None of the numbers in this table were measured. They are the layer spacing and mean nearest-neighbour distance of 14 sheets that contain chlorine, computed with MACE-MPA-0+D3(BJ) in MACE.

```
crystal                         form  layer spacing (Å)  mean nearest-neighbour distance (Å)
Cd3HgBr3Cl5                 2 layers               6.07                               2.7072
LiBiBr2Cl2                  5 layers               4.95                               2.6677
YCl3                        2 layers               6.10                               2.6529
Bi2BrClO2                   2 layers               7.66                               2.5949
ZnCd3Cl8                    2 layers               5.83                               2.5843
ZrTiP2Cl2                   2 layers               6.11                               2.4956
HfCdCl6                     3 layers               5.92                               2.4863
Mg2ZnCl6                    2 layers               5.72                               2.4853
NiBrCl       turned 180°, Cl over Ni               6.17                               2.4455
NaNbCl6                     2 layers               9.48                               2.4259
MnZnPCl                     3 layers               6.51                               2.3639
TiNiCl6                     2 layers               5.74                               2.3572
CuCl2                       4 layers               5.75                               2.2811
BeCl2                       2 layers               6.10                               2.2551
```

Of all the crystals in the table, Cd3HgBr3Cl5 has the largest mean nearest-neighbour distance, at 2.7072 Å, and BeCl2 has the smallest, at 2.2551 Å. Knowing the layer spacing of a crystal here tells us little about its mean nearest-neighbour distance.